Calculated band gaps for 14 crystals that contain magnesium (HSE06, VASP). Before these runs the structures were relaxed with a different method, r2SCAN. The column of mean atomic mass was worked out from the formulae, not calculated.

```
crystal,mean atomic mass (u),band gap (eV)
MgO (CsCl type),20.15,4.2
Mg5ZnO6 (Cmmm),23.57,4.7
MgTiO3 (cubic perovskite),24.03,3.1
Ca3MgO4 (Cmmm),26.07,5.6
MgVAsO6 (Cm),27.35,3.9
MgZnCdO3 (P2_1/m),41.68,2.6
MgZn2SeS2 (I-4m2),49.69,3.2
MgSe (P4_2/mnm),51.64,3.6
MgSe (NiAs type),51.64,3.4
MgGeAs2 (P3m1),61.69,0.0
MgZn5Se6 (Pmm2),68.75,2.6
MgCuSb (P6_3/mmc),69.87,0.0
MgSnPbS3 (P3m1),74.40,0.6
MgZn3Te2Se2 (Pm),79.20,2.0
```

Most crystals with a higher mean atomic mass have a smaller band gap, but the trend is not strict. The trend fails for MgSe (P4_2/mnm) and MgTiO3. Although the mean atomic mass of MgSe (P4_2/mnm) is higher (51.64 u, against 24.03 u), its band gap is larger, at 3.6 eV against 3.1 eV. A further case: mean atomic mass is 51.64 u for MgSe (NiAs type) and 41.68 u for MgZnCdO3, so MgSe (NiAs type) has the higher mean atomic mass. Even so, the band gap of MgSe (NiAs type) (3.4 eV) is larger than that of MgZnCdO3 (2.6 eV). Similar mean atomic mass, different band gap: MgZn5Se6 has 68.75 u and 2.6 eV, MgCuSb has 69.87 u and 0.0 eV.